Calculations with MACE-MPA-0 in MACE supplied the density, shear modulus and volume per atom shown below for 13 crystals of space group P-6m2.

| crystal | density (g/cm³) | shear modulus (GPa) | volume per atom (Å³) |
|---|---|---|---|
| TaVBe2B2 | 8.148 | 251 | 9.22 |
| HfTaNb2C4 | 9.207 | 81 | 13.38 |
| Ti12Zn2TlSn | 6.178 | 23 | 17.27 |
| Sc2ZnSnO6 | 4.905 | 23 | 12.52 |
| TaNb3C4 | 8.012 | 76 | 13.15 |
| TiCrAlC | 4.629 | 104 | 12.45 |
| NbRu6Mo | 11.227 | 128 | 14.70 |
| CaMg9FeCo | 2.405 | 20 | 21.50 |
| LiIn2Cu3 | 6.310 | 8 | 18.74 |
| Mn2TeS | 5.564 | 22 | 20.11 |
| HfTi5N6 | 7.057 | 173 | 9.84 |
| HgRu4Pb | 13.655 | 40 | 16.46 |
| MnZnSe2 | 4.873 | 13 | 23.70 |

On the whole, the volume per atom is smaller where the shear modulus is higher. One exception is NbRu6Mo: its shear modulus of 128 GPa is higher than the 23 GPa of Sc2ZnSnO6, but its volume per atom, 14.70 Å³, is larger than that of Sc2ZnSnO6, 12.52 Å³. A further exception is found in CaMg9FeCo and LiIn2Cu3. Although the shear modulus of CaMg9FeCo is higher, at 20 GPa compared with 8 GPa, its volume per atom (21.50 Å³) is larger than that of LiIn2Cu3 (18.74 Å³).